Table of lattice parameter a, formation energy and density of states near the Fermi level for crystals of space group Pm-3m that contain carbon

This table collects our SCAN results for the lattice parameter a, formation energy and density of states near the Fermi level of 7 crystals of space group Pm-3m that contain carbon. We run all calculations in VASP 6.6.1.

| crystal | a (Å) | formation energy (eV/atom) | DOS within 0.2 eV of the Fermi level (states/eV per atom) |
|---|---|---|---|
| Ta4CN3 | 4.400 | −0.8396 | 0.4 |
| Hf4CN3 | 4.523 | −1.7974 | 0.3 |
| Sc3CdC | 4.538 | −0.6279 | 1.1 |
| Lu3TlC | 4.721 | −0.7066 | 0.1 |
| Lu3AlC | 4.701 | −0.5551 | 0.1 |
| V4CN3 | 4.111 | −0.9873 | 0.8 |
| Lu3InC | 4.734 | −0.7235 | 0.1 |

For the remaining crystals the mean density of states near the Fermi level is 0.7 states/eV per atom, while for the 3 that contain lutetium it is 0.1 states/eV per atom. In most cases, a higher density of states near the Fermi level goes with a smaller lattice parameter a. Sc3CdC and Ta4CN3 go against this tendency: Sc3CdC has the higher density of states near the Fermi level (1.1 states/eV per atom against 0.4 states/eV per atom), yet its lattice parameter a is larger, 4.538 Å against 4.400 Å.